Using UPET 0.3.1 at the PET-OMAD-S+D3(BJ) level, we calculated the bulk modulus and Debye temperature of 11 crystals that contain zinc. The results are tabulated below.

```json
[
  {"crystal": "ZnCd3Se4 (P2_1)", "bulk modulus (GPa)": 58.2, "elastic Debye temperature (K)": 189.8},
  {"crystal": "Mg3Zn2Cd3S8 (Pm)", "bulk modulus (GPa)": 65.9, "elastic Debye temperature (K)": 265.3},
  {"crystal": "ZnSe (P6_222)", "bulk modulus (GPa)": 77.0, "elastic Debye temperature (K)": 297.0},
  {"crystal": "ZnGeSb2 (I-42d)", "bulk modulus (GPa)": 55.1, "elastic Debye temperature (K)": 228.3},
  {"crystal": "Mg3Zn4CdS8 (Pm)", "bulk modulus (GPa)": 69.5, "elastic Debye temperature (K)": 302.6},
  {"crystal": "Zn2SiGeAs4 (I-4)", "bulk modulus (GPa)": 74.1, "elastic Debye temperature (K)": 334.8},
  {"crystal": "Zn3Cd2HgTe3Se3 (P31m)", "bulk modulus (GPa)": 51.7, "elastic Debye temperature (K)": 170.0},
  {"crystal": "ZnCd2Te3 (Imm2)", "bulk modulus (GPa)": 47.7, "elastic Debye temperature (K)": 175.2},
  {"crystal": "ZnIn2Se4 (Ama2)", "bulk modulus (GPa)": 40.2, "elastic Debye temperature (K)": 211.0},
  {"crystal": "ZnIn2Se4 (Aem2)", "bulk modulus (GPa)": 40.4, "elastic Debye temperature (K)": 217.9},
  {"crystal": "MgZnSe2 (P6_3mc)", "bulk modulus (GPa)": 56.9, "elastic Debye temperature (K)": 237.6}
]
```

The highest Debye temperature in the table belongs to Zn2SiGeAs4, at 334.8 K, and the lowest to Zn3Cd2HgTe3Se3, at 170.0 K. Sorting the table by Debye temperature shows the bulk modulus generally increasing as well, with some exceptions. ZnIn2Se4 (Ama2) and Zn3Cd2HgTe3Se3 go against this tendency. ZnIn2Se4 (Ama2) has the higher Debye temperature (211.0 K against 170.0 K), yet its bulk modulus is lower (40.2 GPa against 51.7 GPa).